Calculated quantities: density and maximum zone-centre phonon frequency without LO shift. Set: 9 crystals that contain titanium. Method: SevenNet-l3i5. Program: SevenNet. The mean atomic mass is not a calculated result. It follows directly from the chemical formula. Calculations of this kind do not show whether all of these crystals can be made. Some of them exist only on paper.

\begin{tabular}{lrrrr}
\hline
crystal & structure & density (g/cm³) & mean atomic mass (u) & max. phonon at Γ, no LO shift (cm⁻¹) \\
\hline
TiAl2PbO6 & P4/mmm & 6.65 & 41 & 968.6 \\
Ba3Ti2SnO9 & Amm2 & 6.24 & 51 & 689.8 \\
TiCO4 & Pmn2\_1 & 2.51 & 21 & 1980.3 \\
Ti3V3Al2C4 & P-3m1 & 4.59 & 33 & 710.7 \\
TiSiO4 & Pnc2 & 4.26 & 23 & 818.6 \\
LaTiAsO6 & P312 & 5.10 & 40 & 662.3 \\
Li2TiTa & Pmm2 & 5.81 & 61 & 442.3 \\
Ti3Sn & Cu3Au type & 6.02 & 66 & 186.7 \\
SrZrTi2O6 & R32 & 5.18 & 37 & 546.5 \\
\hline
\end{tabular}

Of all entries, TiCO4 has the highest maximum zone-centre phonon frequency without LO shift, 1980.3 cm⁻¹, and Ti3Sn the lowest, 186.7 cm⁻¹. In general, where the maximum zone-centre phonon frequency without LO shift is higher, the mean atomic mass is lower. Compare TiAl2PbO6 (maximum zone-centre phonon frequency without LO shift 968.6 cm⁻¹, mean atomic mass 41 u) with Ti3V3Al2C4 (maximum zone-centre phonon frequency without LO shift 710.7 cm⁻¹, mean atomic mass 33 u). Here the crystal with the higher maximum zone-centre phonon frequency without LO shift has the higher mean atomic mass. Splitting the table into the 6 crystals that contain oxygen and the remainder gives mean maximum zone-centre phonon frequencies without LO shift of 944.4 cm⁻¹ and 446.6 cm⁻¹, respectively.